## Band gap and electron affinity results for films that contain arsenic

The following band gap and electron affinity values were obtained from unnamed-code calculations with r2SCAN. The set comprised 11 films that contain arsenic.

| crystal | crystal structure | film | band gap (eV) | electron affinity (eV) |
|---|---|---|---|---|
| MgBe2As2(11-20) | P-3m1 | 3.8 Å | 2.2 | 3.30 |
| AlGa3As2P2(010) | Cm | 3.9 Å | 2.1 | 3.63 |
| SrMg2As2(10-11) | P-3m1 | 16.9 Å | 1.8 | 2.13 |
| In2AsP(110) | I-42d | 8.6 Å | 1.4 | 3.92 |
| In5Sb2AsP2(010) | Cm | 8.7 Å | 1.3 | 3.81 |
| GaInAsP(010) | Cm | 6.2 Å | 1.3 | 4.30 |
| ZnSnAsP(010) | Cc | 8.1 Å | 0.8 | 4.42 |
| Al2GaAs2P(11-20) | P3m1 | 5.9 Å | 0.7 | 4.92 |
| BAs(110) | zinc blende | 15.2 Å | 0.5 | 4.75 |
| ZnSnSbAs(11-20) | R3m | 10.6 Å | 0.5 | 4.52 |
| Al3SbAs2(11-20) | P3m1 | 6.2 Å | 0.4 | 4.92 |

The band gap was largest for MgBe2As2(11-20) (2.2 eV) and smallest for Al3SbAs2(11-20) (0.4 eV). In most cases, the crystals with the larger electron affinity showed the smaller band gap.

Against the tendency, Al2GaAs2P(11-20) shows a larger electron affinity than BAs(110) (4.92 eV vs. 4.75 eV), while its band gap is larger (0.7 eV vs. 0.5 eV). Of the entries, 3 contain antimony. Their mean band gap was 0.7 eV, against 1.4 eV for the others.